**Calculated minimum optical phonon frequency and mean nearest-neighbour distance of crystals of two elements**

Listed here are minimum optical phonon frequency and mean nearest-neighbour distance for 20 crystals of two elements. The values were obtained from calculations with PBE in GPAW 26.7.0.

| crystal | min. optical phonon at Γ (cm⁻¹) | mean nearest-neighbour distance (Å) |
|---|---|---|
| Ge3C (R3m) | 81 | 2.15 |
| Ti3Sn (Cu3Au type) | 158 | 2.94 |
| Cu3Pd (Cu3Au type) | 141 | 2.64 |
| CaGe2 (CdI2 type) | 142 | 2.73 |
| Ge7Sn (P-43m) | 62 | 2.53 |
| SiGe3 (R3m) | 68 | 2.45 |
| CaF2 (Pnma) | 81 | 2.34 |
| SiGe (Pmma) | 99 | 2.41 |
| Na2Pt (P6_3/mmc) | −29 | 2.93 |
| PdSb2 (Pa-3) | 59 | 2.72 |
| In2Se3 (Imm2) | 29 | 2.59 |
| ZnSe (P6_422) | 49 | 2.52 |
| ZrSe2 (I-42d) | 42 | 2.54 |
| NiCu3 (Fm-3m) | 175 | 2.48 |
| K3Sb (Fm-3m) | 58 | 3.70 |
| HfSe2 (I-42d) | 43 | 2.53 |
| Si5C (P31m) | 119 | 2.11 |
| TiS2 (Fd-3m) | −68 | 2.43 |
| YAg2 (I4/mmm) | 99 | 3.04 |
| WP (I4_1md) | 113 | 2.47 |

The mean nearest-neighbour distance is largest for K3Sb and smallest for Si5C, with values of 3.70 Å and 2.11 Å respectively. The minimum optical phonon frequency and the mean nearest-neighbour distance do not appear to be related in any clear way here.

In the phonon table, negative frequencies are used to denote imaginary modes. Their presence indicates that the structure is not stable in this form.